The table lists lattice parameter a and Poisson's ratio for 8 crystals of the CsCl type, all calculated at the SevenNet-0 level with SevenNet 0.13.0.

| crystal | a (Å) | Poisson's ratio |
|---|---|---|
| AlNi | 2.886 | 0.4041 |
| ScPt | 3.308 | 0.4690 |
| ScCd | 3.546 | 0.4057 |
| ZrRu | 3.283 | 0.4304 |
| YZn | 3.581 | 0.3495 |
| HfRu | 3.247 | 0.4352 |
| CrFe | 2.835 | 0.3839 |
| TiRu | 3.086 | 0.3883 |

Between YZn (0.3495) and ScPt (0.4690) lies the whole spread of Poisson's ratio in this table. Plotted against each other, Poisson's ratio and lattice parameter a show no clear pattern for these crystals. With Poisson's ratios of 0.4041 and 0.4057, AlNi and ScCd are close, but their lattice parameters a of 2.886 Å and 3.546 Å are not.